**Crystals that contain tin: volume per atom and formation energy**

This table holds calculated values for 7 crystals that contain tin. It gives their volume per atom and formation energy. MACE-MPA-0 in MACE was used. Mean atomic mass is fixed by the formula. It is not an output of the calculations.

```
crystal,structure,mean atomic mass (u),volume per atom (Å³),formation energy (eV/atom)
Ba2SnPbO6,P4/mmm,69.66,15.551,-2.0717
NbSnPb2O6,I4/m,72.20,14.004,-1.7986
AuPd2SnSb,P3m1,130.06,20.293,-0.3342
Cu3Pd3Sn2,P-6m2,93.41,15.646,-0.2771
AgAu3Sn4,Pmma,146.70,23.914,-0.1312
Ge4Sn,C2/m,81.85,25.592,0.0352
Ga4Sn3Pb,I-42m,105.28,24.554,0.0751
```

The volume per atom and the formation energy tend to rise together. A larger volume per atom mostly goes with a higher formation energy. One exception is Ba2SnPbO6. It has a larger volume per atom than NbSnPb2O6 (15.551 Å³ against 14.004 Å³), but a lower formation energy (-2.0717 eV/atom against -1.7986 eV/atom).

The largest value of the formation energy is 0.0751 eV/atom, for Ga4Sn3Pb. The smallest is -2.0717 eV/atom, for Ba2SnPbO6. Compare Ba2SnPbO6 (volume per atom 15.551 Å³) with Cu3Pd3Sn2 (volume per atom 15.646 Å³). The volume per atom is nearly the same. The formation energy is not: -2.0717 eV/atom against -0.2771 eV/atom.

Calculations like these cannot tell whether every crystal here can be made. Some are known only on paper.